For each of 6 crystals of space group Fmm2, the table records the lattice parameter b, formation energy, transverse speed of sound and estimated Vickers hardness as calculated with PBEsol in the unnamed code.

| crystal | b (Å) | formation energy (eV/atom) | transverse speed of sound (km/s) | estimated Vickers hardness (GPa) |
|---|---|---|---|---|
| SiGe4Sn3C8 | 6.6662 | 0.4825 | 4.48 | 18.6 |
| Si3Ge4SnC8 | 6.4319 | 0.2077 | 5.37 | 22.8 |
| Si3Sn | 9.6127 | 0.1916 | 3.21 | 5.3 |
| Si2GeSn | 9.6849 | 0.1746 | 2.81 | 4.8 |
| Ge3Sn | 9.9736 | 0.1196 | 2.29 | 4.1 |
| AlGaIn2As2P2 | 8.1653 | −0.2957 | 2.77 | 5.4 |

Of the crystals listed, Si3Ge4SnC8 has the highest estimated Vickers hardness, at 22.8 GPa, and Ge3Sn the lowest, at 4.1 GPa. Ordered by lattice parameter b, the crystals fall in exactly the reverse sequence of their order by estimated Vickers hardness.